Calculated values of mean nearest-neighbour distance, static permittivity, density and electronic permittivity for crystals of space group P4/nmm that contain oxygen

The table lists the mean nearest-neighbour distance, static permittivity, density and electronic permittivity of 10 crystals of space group P4/nmm that contain oxygen, which we calculate with PBEsol in VASP.

<table>
<tr><th>crystal</th><th>mean nearest-neighbour distance (Å)</th><th>static relative permittivity</th><th>density (g/cm³)</th><th>electronic relative permittivity</th></tr>
<tr><td>KLaTiO4</td><td>2.110</td><td>25</td><td>4.92</td><td>4.553</td></tr>
<tr><td>NbAsO5</td><td>1.722</td><td>15</td><td>4.53</td><td>4.482</td></tr>
<tr><td>AcClO</td><td>2.696</td><td>14</td><td>7.42</td><td>4.163</td></tr>
<tr><td>TaPO5</td><td>1.620</td><td>13</td><td>5.82</td><td>4.105</td></tr>
<tr><td>LaIO</td><td>2.731</td><td>12</td><td>6.02</td><td>4.926</td></tr>
<tr><td>NbPO5</td><td>1.603</td><td>12</td><td>4.01</td><td>4.189</td></tr>
<tr><td>CsLaMoO5</td><td>2.068</td><td>11</td><td>5.00</td><td>3.596</td></tr>
<tr><td>Na2InH4ClO4</td><td>1.410</td><td>9</td><td>2.79</td><td>2.611</td></tr>
<tr><td>Na2AlH4ClO4</td><td>1.389</td><td>6</td><td>2.08</td><td>2.421</td></tr>
<tr><td>Na2BH4ClO4</td><td>1.368</td><td>5</td><td>2.14</td><td>2.453</td></tr>
</table>

- As a tendency, the table pairs a higher electronic permittivity with a larger mean nearest-neighbour distance.
- NbPO5 and CsLaMoO5 go against this tendency. The electronic permittivity of NbPO5 is higher (4.189 against 3.596), yet its mean nearest-neighbour distance is smaller (1.603 Å against 2.068 Å).
- The comparison of NbAsO5 with AcClO gives a further exception. Although NbAsO5 has the higher electronic permittivity, with 4.482 against 4.163, its mean nearest-neighbour distance (1.722 Å) is smaller than the value for AcClO (2.696 Å).

The results say nothing about whether all of these crystals can be made. Some of them exist only on paper.